Elastic constant C12, elastic constant C44 and minimum optical phonon frequency for crystals that contain germanium

This page gathers elastic constant C12, elastic constant C44 and minimum optical phonon frequency for 12 crystals that contain germanium. None of these numbers are measured. They come from PET-OMAD-S calculations run in UPET. Unlike the other columns, the mean atomic mass is taken from the formula and not from the calculations.

| crystal | C12 (GPa) | C44 (GPa) | min. optical phonon at Γ (cm⁻¹) | mean atomic mass (u) |
|---|---|---|---|---|
| SiGe5N8 (I-4) | 159.3 | 150.8 | 149.8 | 36 |
| HfGeN2 (P4/mmm) | 131.2 | 57.4 | -121.4 | 70 |
| ZrSi4GeN8 (R3m) | 124.4 | 171.6 | 127.1 | 28 |
| VWSi2Ge2 (P4/mmm) | 122.7 | 153.0 | 153.4 | 73 |
| PtGe2 (fluorite) | 117.8 | 9.1 | 159.7 | 113 |
| ZrTi3Ge2 (I4mm) | 117.7 | 67.2 | 117.1 | 63 |
| MgGeN2 (R-3m) | 115.7 | 123.7 | 212.7 | 31 |
| Ge2Pb5C3 (R3m) | 39.5 | 12.8 | 22.3 | 122 |
| ZnGeSb2 (I-42d) | 38.7 | 32.7 | 50.4 | 95 |
| Ge7Pb5 (P3) | 33.0 | 15.8 | 22.9 | 129 |
| GeS (R3m) | 28.9 | 50.4 | 116.0 | 52 |
| GeSn2Te2Se (P3m1) | 19.8 | 30.5 | 43.6 | 107 |

Among these crystals, ZrSi4GeN8 has the highest elastic constant C44 (171.6 GPa) and PtGe2 the lowest (9.1 GPa). If you compare pairs of crystals, the one with the higher mean atomic mass mostly has the lower elastic constant C44.

Not every pair follows this. For VWSi2Ge2 the mean atomic mass is 73 u and the elastic constant C44 is 153.0 GPa. For GeS they are 52 u and 50.4 GPa. So the higher mean atomic mass here comes with the higher elastic constant C44. The 3 crystals that contain silicon have a mean elastic constant C44 of 158.5 GPa. For the others the mean is 44.4 GPa. In the table below, a negative phonon frequency stands for an imaginary one. An imaginary frequency means the structure is not stable in this form.